Table of volume per atom and transverse speed of sound for crystals of space group Cc

The following table holds calculated volume per atom and transverse speed of sound for 13 crystals of space group Cc. The calculations used PET-OMAD-S and were run in UPET 0.3.1.

| crystal | volume per atom (Å³) | transverse speed of sound (km/s) |
|---|---|---|
| Sr2Hf2Pb2Bi | 29.17 | 1.308 |
| Sr2Hf2Pb2As | 27.52 | 1.601 |
| In2CdSnAs3P | 27.39 | 2.143 |
| SiSe2 | 26.79 | 1.881 |
| ZnSnSbP | 26.15 | 2.256 |
| Zn4Te3S | 25.64 | 2.118 |
| In2S3 | 25.48 | 1.715 |
| ZnWSe4 | 22.26 | 1.475 |
| TiAl2WSn2 | 19.54 | 2.478 |
| Pd4Ge2SnPb | 17.77 | 1.891 |
| Mg2VInO6 | 11.89 | 2.763 |
| HfSiGeN4 | 11.40 | 3.340 |
| NbVO5 | 11.18 | 3.527 |

The volume per atom and the transverse speed of sound mostly move in opposite directions: crystals with a larger volume per atom usually show a lower transverse speed of sound. The tendency does not hold for In2CdSnAs3P and ZnWSe4. Although In2CdSnAs3P has a larger volume per atom (27.39 Å³, compared with 22.26 Å³), its transverse speed of sound is higher: 2.143 km/s against 1.475 km/s. Among the crystals, 3 contain lead. Their transverse speeds of sound average 1.600 km/s, those of the others 2.370 km/s.